# Crystals of space group Pm: effective electron mass and band gap

Here we look at 14 crystals of space group Pm. Their effective electron mass and band gap were calculated with PBEsol, using VASP, and are given in the table. The mean atomic mass column is simply worked out from each formula.

```
crystal          electron mass (mₑ)  mean atomic mass (u)  band gap (eV)
AlB3N4                        0.627                  14.4           2.58
Li4H8I3ClO4                   0.343                  25.8           3.52
Sc2GaAsN4                     0.466                  36.3           1.21
Ga2InBN4                      0.191                  40.1           1.29
MgZn5Cd2O8                    0.105                  44.0           0.43
AlGa4In3N8                    0.112                  47.6           0.76
Mg3Cd5O8                      0.159                  47.7           0.55
ZnGa2In2CdO8                  0.167                  48.2           0.86
CdPbSe2O6                     1.134                  57.4           2.84
HfSn2N4                       0.223                  67.4           0.71
Ag6WGeS8                      0.848                  72.5           0.75
Lu3YS3O3                      0.699                  75.8           2.06
Mg2Zn2Cd4Te5Se3               0.085                  94.0           0.66
Cs4Pb4Br11Cl                  0.671                 113.7           2.78
```

The effective electron mass ranges from 0.085 mₑ for Mg2Zn2Cd4Te5Se3 up to 1.134 mₑ for CdPbSe2O6. When we compare the band gap with the effective electron mass, we see that a larger band gap usually comes with a larger effective electron mass. Li4H8I3ClO4 and Ag6WGeS8 depart from this pattern. The band gap is larger for Li4H8I3ClO4 (3.52 eV) than for Ag6WGeS8 (0.75 eV), yet the effective electron mass of Li4H8I3ClO4, at 0.343 mₑ, is smaller than the 0.848 mₑ found for Ag6WGeS8.